### Calculated effective electron mass and band gap of crystals of space group R3m

Calculations with LDA in SIESTA supply the effective electron mass and band gap of the 10 crystals of space group R3m gathered in the following table. Structural relaxation preceded these calculations and was done with PBEsol.

```
crystal	electron mass (mₑ)	band gap (eV)
TaCu3SeS3	1.1	1.77
Sc2ZnO4	0.8	2.66
NaLiNb2O6	0.7	2.37
Cs2TeI3Cl3	0.5	1.83
Rb2TeI3Cl3	0.4	1.73
K2TeI3Cl3	0.4	1.66
Y2ScInN4	0.4	0.74
Al2SbAs	0.1	0.43
Zn8TeSe7	0.1	0.43
Al3Ga4As7	0.1	0.77
```

Crystals with a larger band gap mostly have a larger effective electron mass as well. One exception is NaLiNb2O6: its band gap is larger than that of TaCu3SeS3 (2.37 eV against 1.77 eV), yet its effective electron mass, 0.7 mₑ, is smaller than that of TaCu3SeS3, 1.1 mₑ.